For 7 tungsten vacancies we calculated the maximum shift of a host atom and defect formation energy with rev-vdW-DF2, using VASP, and the results are collected in the following table.

| crystal | crystal structure | defect | max. shift of a host atom (Å) | defect formation energy (eV) |
|---|---|---|---|---|
| WTeSe | Pm | W vacancy (next to 5 Se and 1 Te), cell of 23 atoms | 0.6 | 3.5 |
| W2Mo2Te7S | Pm | W vacancy (10-fold site), cell of 23 atoms | 0.4 | 2.7 |
| NbWTeSe3 | P3m1 | W vacancy, cell of 23 atoms | 0.3 | 2.9 |
| TaWTeS3 | P3m1 | W vacancy, cell of 23 atoms | 0.3 | 3.1 |
| ZrWSeS3 | P3m1 | W vacancy, cell of 23 atoms | 0.2 | 5.5 |
| WMoSe4 | P-6m2 | W vacancy, cell of 23 atoms | 0.1 | 4.6 |
| NbW2MoSe8 | Pmm2 | W vacancy (site 2 of 2), cell of 23 atoms | 0.0 | 4.6 |

On the whole, the defect formation energy goes down as the maximum shift of a host atom goes up: where the maximum shift of a host atom is larger, the defect formation energy tends to be lower. Not every pair fits. The W vacancy in WTeSe has a maximum shift of a host atom of 0.6 Å and the W vacancy in NbWTeSe3 one of 0.3 Å, so the maximum shift of a host atom of the W vacancy in WTeSe is larger, but the defect formation energy of the W vacancy in WTeSe is higher: 3.5 eV, compared with 2.9 eV for the W vacancy in NbWTeSe3. The defects considered here are neutral, with energies given for atoms exchanged with the pure elements.